This table covers 13 point defects in crystals that contain magnesium. It shows the change in volume per atom and substitution energy of each. The values were computed with SevenNet-0+D3(BJ), using SevenNet 0.13.0.

```
crystal     crystal structure                      defect  change in volume (%)  substitution energy (eV)
Mg6ZnCdO8              P4/mmm  As-doped, cell of 32 atoms                 10.96                      7.20
MgO                 rock salt  Sn-doped, cell of 32 atoms                  6.36                      6.28
MgSiO3                   C2/m  Cl-doped, cell of 30 atoms                  5.81                      4.97
Mg5ZnO6                  Cmmm  Cu-doped, cell of 48 atoms                  0.27                      4.91
MgZnO2                     Cm  Se-doped, cell of 32 atoms                  4.69                      4.74
Mg2ZnO3                  Immm  Cl-doped, cell of 30 atoms                  5.20                      4.44
MgZnGe2O6                  R3  Au-doped, cell of 40 atoms                  1.80                      4.18
Mg2Zn3O5                 C2/m  Cl-doped, cell of 30 atoms                  5.10                      3.67
Mg2SiSnN4                 I-4  Cu-doped, cell of 32 atoms                 -0.59                      3.48
MgAl2C2                 P-3m1  Sn-doped, cell of 30 atoms                  2.56                      2.24
MgZnSi2O6                  R3  Ga-doped, cell of 40 atoms                 -0.11                      0.70
MgZnCl4                 P-4m2  Al-doped, cell of 24 atoms                 -1.00                      0.68
Mg2Si2AsP3                 C2  Te-doped, cell of 32 atoms                  2.11                      0.24
```

Crystals with a higher substitution energy mostly have a larger change in volume per atom as well. This is a tendency, not a strict rule. Cu-doped Mg5ZnO6 and Cl-doped Mg2Zn3O5 go against this tendency. Cu-doped Mg5ZnO6 has the higher substitution energy, 4.91 eV against 3.67 eV. Yet its change in volume per atom is smaller, 0.27 % against 5.10 %. The change in volume per atom ranges from -1.00 % to 10.96 %. The low end is Al-doped MgZnCl4. The high end is As-doped Mg6ZnCdO8. The mean change in volume per atom is 4.45 % for the 9 crystals that contain oxygen. It is 0.77 % for the others.

The defects are neutral. Their energies are for atoms exchanged with the pure elements.